Computed volume per atom and density in crystals that contain chlorine

For this exercise I calculated the volume per atom and density of 6 crystals that contain chlorine with PBE, running the unnamed code, and collected the results in the table below. Unlike the other columns, the mean atomic mass needs no calculation beyond the formula.

```
crystal,volume per atom (Å³),mean atomic mass (u),density (g/cm³)
Mg2NCl (R-3m),14.3,25,2.8
TaPtCl (P4/nmm),17.2,137,13.2
MgCl6 (Fm-3m),29.6,34,1.9
CaCl (wurtzite),31.4,38,2.0
Ti2Cl (P-3m1),20.0,44,3.6
WCl2F4 (P4_2/mnm),29.6,47,2.7
```

Of all entries, CaCl has the largest volume per atom, at 31.4 Å³, and Mg2NCl the smallest, at 14.3 Å³. A higher density tends to come with a smaller volume per atom here, although the pattern is not strict.

Compare TaPtCl with Mg2NCl: with density values of 13.2 g/cm³ and 2.8 g/cm³, the density of TaPtCl is higher. Its volume per atom, however, is larger, at 17.2 Å³ against 14.3 Å³. In TaPtCl each atom has more room than in Mg2NCl, yet TaPtCl is denser. The heavier average atom accounts for this: 137 u against 25 u, and density is simply mean atomic mass over volume per atom.